# Films that contain oxygen: mean nearest-neighbour distance, band gap and ionisation energy

Below are 18 films that contain oxygen with their mean nearest-neighbour distance, band gap and ionisation energy. All values are calculated: r2SCAN, run in the unnamed code.

| crystal | crystal structure | film | mean nearest-neighbour distance (Å) | band gap (eV) | ionisation energy (eV) |
|---|---|---|---|---|---|
| Li3SbO4(100) | I4/mmm | 10.4 Å | 1.972 | 2.42 | 6.02 |
| HfO2(110) | Pca2_1 | 10.9 Å | 2.040 | 4.39 | 5.90 |
| KAg2AsO4(100) | I-42m | 5.9 Å | 1.950 | 1.33 | 5.52 |
| ZrGe2O6(11-20) | P-31m | 9.8 Å | 1.869 | 4.22 | 7.85 |
| HfCdO3(11-20) | R3c | 8.3 Å | 2.050 | 2.71 | 6.51 |
| CaMoO4(101) | I4_1/a | 9.5 Å | 1.864 | 4.10 | 6.39 |
| LaSO(110) | Cmce | 13.4 Å | 2.234 | 2.07 | 3.70 |
| HfSiO4(10-10) | P6_3mc | 5.1 Å | 1.685 | 5.23 | 7.93 |
| Ba2CuP2O8(001) | C2/m | 13.2 Å | 1.734 | 1.40 | 5.44 |
| SrCa4O5(010) | C2/m | 6.8 Å | 2.246 | 2.60 | 3.67 |
| LaYO3(001) | C2/m | 5.7 Å | 2.270 | 3.84 | 5.15 |
| ZnGeO3(11-20) | R-3 | 7.5 Å | 1.870 | 2.59 | 7.47 |
| NiWO4(010) | P2/c | 16.9 Å | 1.852 | 1.79 | 7.88 |
| ZrO2(101) | P4_2/nmc | 14.7 Å | 2.067 | 4.17 | 7.05 |
| PbO2(010) | Pbcn | 8.9 Å | 2.112 | 0.58 | 7.61 |
| SiO2(100) | P4_32_12 | 7.5 Å | 1.614 | 6.51 | 8.26 |
| LaSbO4(010) | Pbcn | 12.9 Å | 2.027 | 3.47 | 5.47 |
| BaSrO2(11-20) | R-3m | 7.6 Å | 2.404 | 2.16 | 3.01 |

Where the ionisation energy is higher, the mean nearest-neighbour distance is mostly smaller. PbO2(010) and Ba2CuP2O8(001) go against this. PbO2(010) has the higher ionisation energy (7.61 eV against 5.44 eV), yet its mean nearest-neighbour distance is larger: 2.112 Å against 1.734 Å. The mean nearest-neighbour distance is largest for BaSrO2(11-20), with 2.404 Å, and smallest for SiO2(100), with 1.614 Å.